# Calculated density of states near the Fermi level and work function of films with (111) faces

Table contents: density of states near the Fermi level and work function of 11 films with (111) faces, from PBEsol calculations performed with Quantum ESPRESSO 7.5. Input structures were relaxed with PBE in a separate step.

| crystal | crystal structure | film | DOS within 0.2 eV of the Fermi level (states/eV per atom) | work function (eV) |
|---|---|---|---|---|
| Nb(111) | bcc | 10.5 Å | 1.3 | 3.9 |
| Zr3Al(111) | Cu3Au type | 7.6 Å | 1.8 | 4.1 |
| Al2Pd(111) | antifluorite | 6.9 Å | 0.5 | 4.3 |
| YB6(111) | Pm-3m | 11.8 Å | 0.1 | 4.4 |
| Ti(111) | fcc | 19.0 Å | 1.8 | 4.5 |
| NiSi2(111) | fluorite | 15.7 Å | 0.3 | 4.7 |
| Ni3Si(111) | Cu3Au type | 10.1 Å | 1.0 | 5.1 |
| FeNi3(111) | – | 10 Å, Ni at the surface | 0.8 | 5.2 |
| Ni(111) | – | 12 Å, Ni at the surface | 1.8 | 5.2 |
| Rh(111) | fcc | 6.6 Å | 1.7 | 5.2 |
| PdSe2(111) | Pa-3 | 10.9 Å | 0.7 | 5.5 |

Within this table, work function does not follow density of states near the Fermi level in any evident way.